# Computed defect formation energy and maximum shift of a host atom, point defects in crystals that contain calcium

Calculated defect formation energy and maximum shift of a host atom for 6 point defects in crystals that contain calcium are tabulated here. Method: r2SCAN+D4, program: unnamed code.

| crystal | crystal structure | defect | defect formation energy (eV) | max. shift of a host atom (Å) |
|---|---|---|---|---|
| CaTl | CsCl type | H interstitial, cell of 33 atoms | 0.3 | 0.3 |
| Ca2In8Ag | P4/mmm | Ag vacancy, cell of 43 atoms | 0.3 | 0.2 |
| Ca2AsH | P4/mmm | H vacancy, cell of 31 atoms | 1.5 | 0.0 |
| Ca3InO | Pm-3m | In vacancy, cell of 34 atoms | 1.9 | 0.1 |
| Ca3Zn2Cu2P4 | P-3m1 | P vacancy (3-fold site), cell of 32 atoms | 4.7 | 0.0 |
| Ba3CaCl4F4 | I4mm | Ba vacancy (site 1 of 2), cell of 23 atoms | 10.3 | 1.9 |

The defect formation energy and the maximum shift of a host atom show no clear relation in this table. The defect energies assume neutral defects and atoms exchanged with the pure elements.